For 12 crystals that contain zinc, the effective electron mass and band gap listed in the table are results of calculations carried out with SIESTA at the PBEsol level. All crystals were first relaxed at the HSE06 level, and these structures were then used throughout. The column of mean atomic masses derives from the formulas and not from the calculations.

```json
[
  {"crystal": "ZnSiN2", "structure": "Pna2_1", "mean atomic mass (u)": 30.37, "electron mass (mₑ)": 0.351, "band gap (eV)": 3.6},
  {"crystal": "MgZn2CdS4", "structure": "I-42m", "mean atomic mass (u)": 49.46, "electron mass (mₑ)": 0.183, "band gap (eV)": 2.1},
  {"crystal": "MgZnSe2", "structure": "I-42d", "mean atomic mass (u)": 61.91, "electron mass (mₑ)": 0.141, "band gap (eV)": 2.0},
  {"crystal": "MgZn3Se4", "structure": "Cc", "mean atomic mass (u)": 67.04, "electron mass (mₑ)": 0.120, "band gap (eV)": 1.6},
  {"crystal": "Zn4CdSe3S2", "structure": "R3m", "mean atomic mass (u)": 67.50, "electron mass (mₑ)": 0.111, "band gap (eV)": 1.3},
  {"crystal": "Zn2AlAgSe4", "structure": "I-42m", "mean atomic mass (u)": 72.69, "electron mass (mₑ)": 0.111, "band gap (eV)": 1.1},
  {"crystal": "Zn4AlGaAg2Se8", "structure": "Amm2", "mean atomic mass (u)": 75.36, "electron mass (mₑ)": 0.093, "band gap (eV)": 0.9},
  {"crystal": "Zn2GaAgSe4", "structure": "I-42m", "mean atomic mass (u)": 78.03, "electron mass (mₑ)": 0.076, "band gap (eV)": 0.7},
  {"crystal": "ZnAg2SiTe4", "structure": "I-4", "mean atomic mass (u)": 102.45, "electron mass (mₑ)": 0.080, "band gap (eV)": 0.7},
  {"crystal": "ZnCu2GeS4", "structure": "Aem2", "mean atomic mass (u)": 49.17, "electron mass (mₑ)": 0.148, "band gap (eV)": 0.7},
  {"crystal": "Na4TiZn2SnSe6S2", "structure": "Cm", "mean atomic mass (u)": 57.95, "electron mass (mₑ)": 0.256, "band gap (eV)": 0.6},
  {"crystal": "ZnCu2GeS4", "structure": "Ama2", "mean atomic mass (u)": 49.17, "electron mass (mₑ)": 0.145, "band gap (eV)": 0.6}
]
```

The data suggest that the effective electron mass is generally smaller in crystals whose mean atomic mass is higher. A counterexample is provided by Na4TiZn2SnSe6S2, whose mean atomic mass is higher than that of ZnCu2GeS4 (Ama2) (57.95 u against 49.17 u) while its effective electron mass is larger (0.256 mₑ against 0.145 mₑ). Those 4 crystals in the table that contain silver show a mean effective electron mass of 0.090 mₑ, the rest one of 0.182 mₑ. At one end of the range of effective electron masses stands ZnSiN2 with 0.351 mₑ, at the other Zn2GaAgSe4 with 0.076 mₑ.